**Work function and surface energy of films that contain cobalt**

For 12 films that contain cobalt I calculated the work function and surface energy with PBE, using GPAW, and collected the results below.

| crystal | crystal structure | film | work function (eV) | surface energy (J/m²) |
|---|---|---|---|---|
| Fe2CoNi(110) | P4/mmm | 8.2 Å | 4.7 | 1.9 |
| ZrCoP2(100) | P4/nmm | 7.2 Å | 4.5 | 1.7 |
| CoMo2S4(100) | C2/m | 11.3 Å | 3.8 | 2.3 |
| CoPdO2(100) | R-3m | 9.6 Å | 4.9 | 1.0 |
| TiCoSi(001) | Pnma | 6.9 Å | 3.8 | 2.7 |
| CoAgAs2(11-20) | P-3m1 | 5.7 Å | 4.8 | 0.9 |
| Ga3Co(100) | P4_2/mnm | 9.4 Å | 4.4 | 1.5 |
| Co2SeC(100) | Pmn2_1 | 8.3 Å | 5.1 | 0.4 |
| Co3Ni2Si10(100) | C2/m | 11.0 Å | 4.9 | 1.7 |
| CoNiGe2(010) | Pmn2_1 | 5.3 Å | 4.6 | 2.0 |
| CoPdAs(010) | Pnma | 7.4 Å | 4.7 | 1.6 |
| CoNi2Si6(100) | Immm | 5.7 Å | 4.9 | 1.5 |

As a rule, though with exceptions, the work function is smaller where the surface energy is higher. Compare Fe2CoNi(110) and Ga3Co(100): Fe2CoNi(110) has a surface energy of 1.9 J/m² and Ga3Co(100) one of 1.5 J/m², so Fe2CoNi(110) has the higher surface energy. Its work function is larger, though: 4.7 eV for Fe2CoNi(110), 4.4 eV for Ga3Co(100).